For 7 crystals that contain cadmium, I calculated the formation energies with PBEsol in VASP. The results are in the table below. I should add that the mean atomic mass comes from the formula, not from the calculations.

```json
[
  {"crystal": "Cd3Br2Cl2F2 (Fmmm)", "mean atomic mass (u)": 67.33, "formation energy (eV/atom)": -1.2781},
  {"crystal": "Cd2Hg3Te2Se3 (R3m)", "mean atomic mass (u)": 131.87, "formation energy (eV/atom)": -0.2805},
  {"crystal": "AlCd7 (P4/mmm)", "mean atomic mass (u)": 101.73, "formation energy (eV/atom)": 0.0569},
  {"crystal": "ZnCd3Se2S2 (Cmm2)", "mean atomic mass (u)": 78.08, "formation energy (eV/atom)": -0.6116},
  {"crystal": "Mg3Zn2CdO6 (P3m1)", "mean atomic mass (u)": 34.34, "formation energy (eV/atom)": -1.9977},
  {"crystal": "Cd6Hg2Se5S3 (R3m)", "mean atomic mass (u)": 97.92, "formation energy (eV/atom)": -0.3703},
  {"crystal": "CdAg2GeSe4 (I-42m)", "mean atomic mass (u)": 89.58, "formation energy (eV/atom)": -0.2551}
]
```

There is a general tendency for the formation energy to be higher where the mean atomic mass is higher. This does not hold for Cd2Hg3Te2Se3 and AlCd7. The mean atomic mass of Cd2Hg3Te2Se3 is higher, at 131.87 u against 101.73 u, but its formation energy is lower, at -0.2805 eV/atom against 0.0569 eV/atom. The highest formation energy belongs to AlCd7 (0.0569 eV/atom), and the lowest formation energy to Mg3Zn2CdO6 (-1.9977 eV/atom). Averaged over the 4 crystals that contain selenium, the formation energy is -0.3794 eV/atom. For the remaining crystals it is -1.0730 eV/atom.

It is worth keeping in mind that not all of these crystals are necessarily possible to make. Calculations like these cannot tell, and some exist only on paper.